**Table of mean nearest-neighbour distances for crystals of four elements**

None of the numbers below were measured. The mean nearest-neighbour distances of these 7 crystals of four elements were calculated with PBEsol in GPAW 26.7.0. The average atomic mass comes from the chemical formula rather than from the calculations.

| crystal | mean nearest-neighbour distance (Å) | mean atomic mass (u) |
|---|---|---|
| MnCoCu3Pd3 (P-4m2) | 2.58 | 78 |
| LaCrAsO (P4/nmm) | 2.39 | 70 |
| Cs4WSnCl12 (P4/mmm) | 2.68 | 70 |
| TlGe2SbN4 (I-4) | 2.03 | 66 |
| YAl2InO6 (R3) | 1.98 | 35 |
| Zn4SiGeO8 (I-4) | 1.78 | 35 |
| LaAl2FeO6 (Fm-3m) | 2.01 | 34 |

Crystals with a larger mean nearest-neighbour distance tend to have a higher mean atomic mass as well, though not in every case. Not every crystal fits. LaAl2FeO6 has a mean nearest-neighbour distance of 2.01 Å and Zn4SiGeO8 one of 1.78 Å, so the mean nearest-neighbour distance of LaAl2FeO6 is larger. Yet the mean atomic mass of LaAl2FeO6 is lower: 34 u against 35 u. No crystal in the table exceeds the mean nearest-neighbour distance of Cs4WSnCl12, at 2.68 Å, and none falls below that of Zn4SiGeO8, at 1.78 Å.